For 13 crystals of space group P4/mmm that contain sulfur I calculated the Young's modulus and Debye temperature with PET-OMat-S, running the calculations in UPET. The table lists the results. Note on the mean atomic mass: it is derived from the formula, not from the calculations.

```
crystal	mean atomic mass (u)	Young's modulus (GPa)	elastic Debye temperature (K)
HgSnTeS	119.74	49.14	178
ScMnS2	41.00	111.22	425
Sn3PbSeS3	92.31	63.97	230
Cd2TeS	96.12	66.41	228
AlTlSeS	85.60	41.80	186
GaCuS2	49.35	105.95	373
BePbS2	70.08	83.63	293
Ge2SeS	64.07	88.32	315
NaNbSO2	35.99	187.33	585
NaLaSn2S6	59.17	45.12	236
PbSnS2	97.51	68.01	230
Pb2SeS	131.36	63.40	195
Hg4TeSe2S	140.00	47.19	158
```

In this table NaNbSO2 reaches the highest Debye temperature, 585 K, while Hg4TeSe2S has the lowest Debye temperature, 158 K. I see a tendency for crystals with a higher Debye temperature to have a lower mean atomic mass, with some exceptions. Against this tendency, the mean atomic mass of PbSnS2 (97.51 u) is higher than that of AlTlSeS (85.60 u), although PbSnS2 has a higher Debye temperature (230 K against 186 K). For the 3 crystals that contain tellurium, the Debye temperature averages 188 K, against 307 K for the remaining ones.